The following table summarises the c-axis thermal expansion coefficient at 300 K, shear modulus and heat capacity at 300 K obtained so far for 8 crystals that contain potassium. Every value comes from a calculation with PET-OMAD-S, run in UPET.

| crystal | structure | c-axis thermal expansion coefficient at 300 K (×10⁻⁶/K) | shear modulus (GPa) | isobaric heat capacity at 300 K (J/(K·mol of atoms)) |
|---|---|---|---|---|
| KInSe2 | I4/mcm | 4.1 | 12.5 | 25.4 |
| KCdBi | P4/nmm | 8.5 | 11.5 | 25.6 |
| K4BeP2 | R-3m | 11.0 | 6.1 | 23.7 |
| K4ZnP2 | R-3m | 15.0 | 8.3 | 24.6 |
| KLiSe | P4/nmm | 39.2 | 15.4 | 24.0 |
| KSnBi | P6_3mc | 54.1 | 11.0 | 25.0 |
| K2PdBr4 | P4/mmm | 65.3 | 6.9 | 25.8 |
| KLiTe | P6_3/mmc | 66.5 | 12.9 | 24.7 |

Knowing the shear modulus of a crystal in this table tells us little about its c-axis thermal expansion coefficient at 300 K.